Listed here are 15 nitrogen-doped crystals that contain oxygen with their gap between filled and empty levels and maximum atomic spin moment. All values were calculated with LDA in Quantum ESPRESSO 7.5.

```
crystal    crystal structure                     defect  gap between filled and empty levels (eV)  max. spin moment of an atom (μB)
HfSn3O8                 C2/m  N-doped, cell of 24 atoms                                      0.59                               0.7
Si2CO6                    C2  N-doped, cell of 36 atoms                                      0.79                               0.2
Mg7ZnO8                 Cmmm  N-doped, cell of 32 atoms                                      0.00                               0.3
MgZn3O4                 Amm2  N-doped, cell of 32 atoms                                      0.00                               0.3
Ta2O5                   Cmmm  N-doped, cell of 28 atoms                                      0.69                               0.5
NbAlO4                  Cmmm  N-doped, cell of 24 atoms                                      0.00                               0.4
MgSiO3                  C2/m  N-doped, cell of 30 atoms                                      0.26                               0.5
Li2Si2O5                Ccc2  N-doped, cell of 36 atoms                                      0.47                               0.4
ZrHf2TiO8              P-4m2  N-doped, cell of 24 atoms                                      0.00                               0.5
SbPO5                   C2/c  N-doped, cell of 28 atoms                                      0.43                               0.5
LiAlC2O6                 R-3  N-doped, cell of 40 atoms                                      1.05                               0.3
FeH2SO5                 C2/c  N-doped, cell of 36 atoms                                      0.00                               3.2
TaNbO5                    Pm  N-doped, cell of 28 atoms                                      0.43                               0.5
Rb3TaO8                I-42m  N-doped, cell of 24 atoms                                      1.09                               0.3
AlGaIn2O6              P-6m2  N-doped, cell of 40 atoms                                      0.00                               0.4
```

Taking only the 3 crystals that contain tantalum, the mean gap between filled and empty levels comes to 0.74 eV. The remaining crystals give 0.30 eV. In this set of crystals, the gap between filled and empty levels does not follow the maximum atomic spin moment in any clear way.